# Mean nearest-neighbour distance and lattice parameter c for a set of crystals of space group C2 that contain chlorine

The values of mean nearest-neighbour distance and lattice parameter c below were calculated, not measured. They cover 14 crystals of space group C2 that contain chlorine and were obtained with PBE+D3(BJ) in VASP.

```
crystal      mean nearest-neighbour distance (Å)  c (Å)
SiGeAs2Cl2                                2.1757   5.16
NiRhCl6                                   2.3144   5.91
NiIrCl6                                   2.3345   5.93
NiRuCl6                                   2.3324   5.96
NiOsCl6                                   2.3390   5.99
SiPbCl6                                   2.3118   6.09
TiBr2Cl2                                  2.3368   6.09
TiRhCl6                                   2.3359   6.11
TiBr3Cl                                   2.3874   6.15
TiCdCl6                                   2.3912   6.18
AlGaCl6                                   2.3377   6.18
LuYCl6                                    2.5893   6.35
Nb2BiSbCl16                               2.3851   7.35
TaNbCl8                                   2.3712   8.20
```

LuYCl6 has the largest mean nearest-neighbour distance in the table, at 2.5893 Å. SiGeAs2Cl2 has the smallest, at 2.1757 Å. As a tendency, a larger mean nearest-neighbour distance goes with a larger lattice parameter c. The tendency does not hold for NiIrCl6 and SiPbCl6. NiIrCl6 has a larger mean nearest-neighbour distance (2.3345 Å vs. 2.3118 Å). Its lattice parameter c is nonetheless smaller (5.93 Å vs. 6.09 Å).